Summary of densities of states near the Fermi level in crystals of space group C2/c

For 7 crystals of space group C2/c, we calculated the densities of states near the Fermi level with PBE, using FLEUR MaX-R8.1, and collect the results here. Structural relaxation was done separately, with PBEsol. No calculation is needed for the mean atomic mass, which the formula fixes.

```
crystal  mean atomic mass (u)  DOS within 0.2 eV of the Fermi level (states/eV per atom)
TiSiGe                  49.53                                                      0.358
AgS                     69.97                                                      0.361
Fe2Pd                   72.70                                                      0.882
Co2Pd                   74.76                                                      0.945
AuPt3                  195.55                                                      1.229
Ni2Pd                   74.60                                                      1.581
NiPt3                  160.98                                                      1.604
```

The highest density of states near the Fermi level in the table belongs to NiPt3 (1.604 states/eV per atom), the lowest to TiSiGe (0.358 states/eV per atom). Looking across the table, density of states near the Fermi level and mean atomic mass mostly move together, a higher density of states near the Fermi level usually meaning a higher mean atomic mass. Ni2Pd runs against this trend: its density of states near the Fermi level is higher than that of Co2Pd (1.581 states/eV per atom against 0.945 states/eV per atom), yet its mean atomic mass, at 74.60 u, is lower than the 74.76 u of Co2Pd.